The density of states near the Fermi level and work function shown for these 11 films with (010) faces come from PBE calculations run in SIESTA 5.4.2. All structures come from an earlier relaxation with PBEsol.

| crystal | crystal structure | film | DOS within 0.2 eV of the Fermi level (states/eV per atom) | work function (eV) |
|---|---|---|---|---|
| TiAl(010) | C2/m | 10.2 Å | 0.725 | 3.092 |
| Hf2TiNbC4(010) | C2/m | 7.9 Å | 0.325 | 3.373 |
| Ti3CN2(010) | C2/c | 4.5 Å | 0.424 | 3.476 |
| HfMoSi(010) | Pnma | 5.2 Å | 0.924 | 3.626 |
| TaNbAl6(010) | C2/m | 3.8 Å | 0.986 | 3.854 |
| TiTaAl6(010) | C2/m | 5.7 Å | 0.718 | 4.090 |
| TiNbO4(010) | Cmmm | 10.1 Å | 0.560 | 4.144 |
| CuAg2Sn(010) | P2_1/m | 4.6 Å | 0.490 | 4.305 |
| NiPdSiGe(010) | P2_1/m | 5.2 Å | 0.396 | 4.333 |
| CoNiSiGe(010) | P2_1/m | 6.5 Å | 0.728 | 4.394 |
| CuSe2(010) | Pnnm | 15.3 Å | 0.524 | 4.922 |

The density of states near the Fermi level does not follow the work function in any clear way here. For NiPdSiGe(010) and CoNiSiGe(010), the work function is close, at 4.333 eV and 4.394 eV. The density of states near the Fermi level, at 0.396 states/eV per atom and 0.728 states/eV per atom, is not.